The table below gives the band gaps of 14 crystals of space group P3m1, which I calculated with HSE06@PBE in GPAW. The geometries come from a prior relaxation with LDA. The mean atomic mass is not a calculated result but follows directly from the formula.

| crystal | mean atomic mass (u) | band gap (eV) |
|---|---|---|
| HfSi3O8 | 32.6 | 6.2 |
| YAlO3 | 32.8 | 4.9 |
| MgZn5O6 | 37.3 | 2.9 |
| Al3As2P | 43.6 | 2.0 |
| MgZn5S6 | 45.3 | 3.6 |
| Al6As5P | 47.3 | 2.0 |
| CaZnSeS | 54.1 | 2.9 |
| Zn4SeS3 | 54.6 | 2.9 |
| Al6SbAs5 | 54.9 | 1.1 |
| MgZn5Se6 | 68.8 | 2.6 |
| YAgSe2 | 88.7 | 2.6 |
| Zn2CdTe3 | 104.3 | 1.8 |
| Cd2TeSe | 107.8 | 1.0 |
| CdPbTeSe | 131.5 | 0.8 |

Where the mean atomic mass is higher, the band gap tends to be smaller. The tendency does not hold for Zn4SeS3 and Al3As2P. Although Zn4SeS3 has the higher mean atomic mass, 54.6 u compared with 43.6 u, its band gap of 2.9 eV is larger than the 2.0 eV of Al3As2P. In the series MgZn5O6 2.9 eV, MgZn5S6 3.6 eV, MgZn5Se6 2.6 eV, the band gap goes up at some steps and down at others. Of all entries, HfSi3O8 shows the largest band gap (6.2 eV) and CdPbTeSe the smallest (0.8 eV).